In the table that follows, each of 15 crystals of three elements is listed with its shear modulus, mean nearest-neighbour distance and bulk modulus, as calculated in CP2K 2026.2 with PBE.

\begin{tabular}{lrrr}
\hline
crystal & shear modulus (GPa) & mean nearest-neighbour distance (Å) & bulk modulus (GPa) \\
\hline
Pb2SeS (Cm) & 16 & 2.913 & 28 \\
LiInS (P4/mmm) & 18 & 2.572 & 30 \\
SrCaH4 (P4/nmm) & 28 & 2.445 & 39 \\
SnPb3Te4 (P4/mmm) & 27 & 3.259 & 40 \\
GaInAs2 (P3m1) & 29 & 2.560 & 52 \\
Ge4Se3S (P4/mmm) & 45 & 2.776 & 59 \\
AlB2As3 (I-4m2) & 75 & 2.187 & 99 \\
ZnCdO2 (P3m1) & 25 & 2.053 & 102 \\
SrHfC4 (C2/m) & 48 & 1.696 & 103 \\
HfSiO4 (F-43m) & 22 & 1.681 & 107 \\
Ta2NbGe6 (C222) & 103 & 2.693 & 143 \\
TiPdSi2 (Pmn2\_1) & 37 & 2.554 & 143 \\
SiCO4 (F-43m) & 67 & 1.417 & 174 \\
ZrHf3O8 (C222) & 45 & 2.055 & 184 \\
WSiGe (Cmmm) & 159 & 2.652 & 192 \\
\hline
\end{tabular}

- Of all the crystals in the table, WSiGe has the highest shear modulus, 159 GPa, and Pb2SeS the lowest, 16 GPa.
- Broadly speaking, the crystals with a higher shear modulus are also those with a higher bulk modulus, though the link is a tendency rather than a rule.
- AlB2As3 and TiPdSi2 go against this tendency. AlB2As3 has the higher shear modulus (75 GPa against 37 GPa), yet its bulk modulus is lower: 99 GPa against 143 GPa.
- Among the crystals, 3 contain germanium. Their mean shear modulus is 102 GPa, against 36 GPa for the others.